The data set covers 13 crystals that contain silicon. For each of them the formation energy and mean nearest-neighbour distance were calculated in VASP 6.6.1 with PBEsol, and the results are listed in the table.

```
crystal,structure,formation energy (eV/atom),mean nearest-neighbour distance (Å)
SrHfSi3O9,P-6c2,-3.148,1.7307
SiGeO4,P2_1/c,-2.289,1.7884
GeSiC2,Cm,0.047,1.9044
Zn3Si2GeN6,C2/m,-0.319,1.9897
NbSi2Ge2C,Imm2,0.244,2.1655
AlMo4SiN2,P-6m2,-0.296,2.2727
NiPd2PtSi4,Pm,-0.633,2.3708
Pt4Si3Ge,P2_1,-0.676,2.4297
HfV2Si3,Cmmm,-0.371,2.5032
CsFe2SiAs,I4mm,-0.129,2.5429
TiNbSi3Ge,C222,-0.603,2.5584
YAl2SiGe,P-3m1,-0.433,2.5925
Zr10AlGaSi6,P-31m,-0.801,2.7354
```

The formation energy ranges from −3.148 eV/atom for SrHfSi3O9 up to 0.244 eV/atom for NbSi2Ge2C. In this table, the formation energy and the mean nearest-neighbour distance show no clear relation to each other.